For 8 crystals of space group Pm that contain iridium, this entry gives lattice parameter b and lattice parameter a as obtained from PBE calculations in CP2K 2026.2.

```
crystal	b (Å)	a (Å)
CoNi2IrGe4	3.539	5.384
PdIr3SiGe3	3.574	5.609
PtIr3Ge4	3.661	5.607
Pt2Ir2Si3Ge	3.603	5.519
CoPtIr2Si4	3.388	5.417
NiPt2IrSi4	3.539	5.443
Ti3IrSi4	3.782	4.927
Al4Pt3Ir	4.128	5.463
```

Between Ti3IrSi4, at 4.927 Å, and PdIr3SiGe3, at 5.609 Å, lie all other lattice parameters a of the table. Across these crystals, lattice parameters b and lattice parameters a vary without evident connection. The 4 crystals that contain germanium have a mean lattice parameter a of 5.530 Å. The others average 5.312 Å.

Some of these crystals exist only on paper, and calculations like these do not tell whether all of them can be made.